This table lists the volume per atom and density of states near the Fermi level of 8 crystals of three elements, as calculated with SG4 in VASP 6.6.1. Unlike the other columns, the mean atomic mass comes directly from the formula.

```
crystal,volume per atom (Å³),DOS within 0.2 eV of the Fermi level (states/eV per atom),mean atomic mass (u)
Ti4CN2 (I4/mmm),10.8,0.586,33
Ti3Cu2Mo (P4/mmm),14.6,1.179,61
Ti3Ru2Mo (P4/mmm),14.6,0.676,74
SrPd2Ge2 (I4/mmm),19.4,0.551,89
TaRuGe (P-6m2),15.1,0.492,118
BiSbTe3 (C2/m),31.5,0.142,143
AlInIr6 (P4/mmm),14.6,1.032,162
AlInAu6 (P4/mmm),17.1,0.318,165
```

Density of states near the Fermi level ranges from 0.142 states/eV per atom for BiSbTe3 to 1.179 states/eV per atom for Ti3Cu2Mo. Where the density of states near the Fermi level is higher, the volume per atom tends to be smaller. Against the tendency, Ti3Cu2Mo has a higher density of states near the Fermi level than Ti4CN2 (1.179 states/eV per atom against 0.586 states/eV per atom) and still a volume per atom that is larger, 14.6 Å³ against 10.8 Å³.